## Crystals of two elements: calculated densities of states near the Fermi level

The following table reports calculated values of the densities of states near the Fermi level for 9 crystals of two elements, obtained at the PBEsol level in Elk 10.4.9. Structural relaxation preceded the calculations and was performed with r2SCAN. The mean atomic mass requires no calculation, since it is fixed by the formula of each crystal.

| crystal | structure | mean atomic mass (u) | DOS within 0.2 eV of the Fermi level (states/eV per atom) |
|---|---|---|---|
| HfSe | WC type | 128.73 | 0.080 |
| ZrW2 | cubic Laves | 152.97 | 0.449 |
| TaO2 | I4_1/amd | 70.98 | 0.227 |
| SiPb | I-4m2 | 117.64 | 0.484 |
| ScN | rock salt | 29.48 | 0.027 |
| Zn3P2 | Pn-3m | 51.62 | 0.132 |
| WSi | Cmmm | 105.96 | 0.571 |
| Ta5Ag3 | C2/m | 153.55 | 0.858 |
| GeSn | zinc blende | 95.67 | 0.049 |

At one end of the range of densities of states near the Fermi level stands Ta5Ag3 with 0.858 states/eV per atom, at the other ScN with 0.027 states/eV per atom. In most of these crystals a higher mean atomic mass is matched by a higher density of states near the Fermi level, although this holds as a tendency rather than a rule. One departure from the trend concerns HfSe and TaO2. Although the mean atomic mass of HfSe is higher, at 128.73 u compared with 70.98 u, its density of states near the Fermi level is lower, 0.080 states/eV per atom against 0.227 states/eV per atom. A similar mean atomic mass does not guarantee a similar density of states near the Fermi level: ZrW2 and Ta5Ag3, with 152.97 u and 153.55 u, have densities of states near the Fermi level of 0.449 states/eV per atom and 0.858 states/eV per atom.